The table collects calculated volume per atom, formation energy and net spin moment per atom for 7 crystals that contain selenium. The method was r2SCAN+rVV10, and the program VASP 6.6.1.

| crystal | structure | volume per atom (Å³) | formation energy (eV/atom) | net moment per atom (μB) |
|---|---|---|---|---|
| Re2Se4Cl5 | P1 | 27.20 | -0.451 | 0.09 |
| Zn2CrSe4 | P-42m | 25.91 | -0.518 | 0.29 |
| ReSnSe4 | P2/m | 23.63 | -0.256 | 0.31 |
| V4Te7Se | P3m1 | 25.54 | -0.454 | 0.33 |
| ZrCrSe4 | P2/m | 22.85 | -1.064 | 0.39 |
| CrSe2 | Pa-3 | 18.87 | -0.600 | 0.72 |
| FeSe | rock salt | 17.83 | -0.060 | 1.95 |

Of all the crystals listed, FeSe has the largest net spin moment per atom (1.95 μB) and Re2Se4Cl5 the smallest (0.09 μB). There is a tendency for volume per atom and net spin moment per atom to run in opposite directions: a larger volume per atom generally comes with a smaller net spin moment per atom. Compare V4Te7Se with ReSnSe4. The volume per atom of V4Te7Se is 25.54 Å³, that of ReSnSe4 23.63 Å³, and yet the net spin moment per atom of V4Te7Se (0.33 μB) is larger than that of ReSnSe4 (0.31 μB).